## Calculated minimum direct gap and formation energy across crystals of space group P2/m

We compute the minimum direct gap and formation energy of 14 crystals of space group P2/m with PBEsol, using the unnamed plane-wave code, and collect the results in the table.

| crystal | minimum direct gap (eV) | formation energy (eV/atom) |
|---|---|---|
| LuScF6 | 5.05 | -3.91 |
| RbKBi2F8 | 4.63 | -2.58 |
| CsRbBi2F8 | 4.58 | -2.56 |
| Si3GeO8 | 3.85 | -2.51 |
| ZrHf3O8 | 3.77 | -3.49 |
| Zr2HfTiO8 | 2.46 | -3.35 |
| Zr3TiO8 | 2.44 | -3.34 |
| TaSbO5 | 1.59 | -2.04 |
| SiGeSn2O8 | 1.46 | -1.91 |
| TaVO5 | 1.06 | -2.51 |
| NaScZn4N4 | 0.86 | -0.37 |
| BaSrMg4Sb4 | 0.83 | -0.77 |
| Sc4Al2GaInN8 | 0.80 | -1.25 |
| Pb4Te2SeS | 0.38 | -0.45 |

The table places LuScF6 at the top in minimum direct gap, with 5.05 eV, and Pb4Te2SeS at the bottom, with 0.38 eV. A higher formation energy tends to go with a smaller minimum direct gap in this set. An exception is RbKBi2F8, whose formation energy of -2.58 eV/atom is higher than that of ZrHf3O8 (-3.49 eV/atom), while its minimum direct gap, 4.63 eV, is larger than that of ZrHf3O8, 3.77 eV. For the 3 crystals that contain fluorine, the mean minimum direct gap is 4.75 eV, while the remaining crystals average 1.77 eV. The formation energy barely separates CsRbBi2F8 (-2.56 eV/atom) from TaVO5 (-2.51 eV/atom), yet their minimum direct gap differs clearly, at 4.58 eV and 1.06 eV.

Some of these crystals exist only on paper, and calculations like these do not reveal whether every one of them can be made.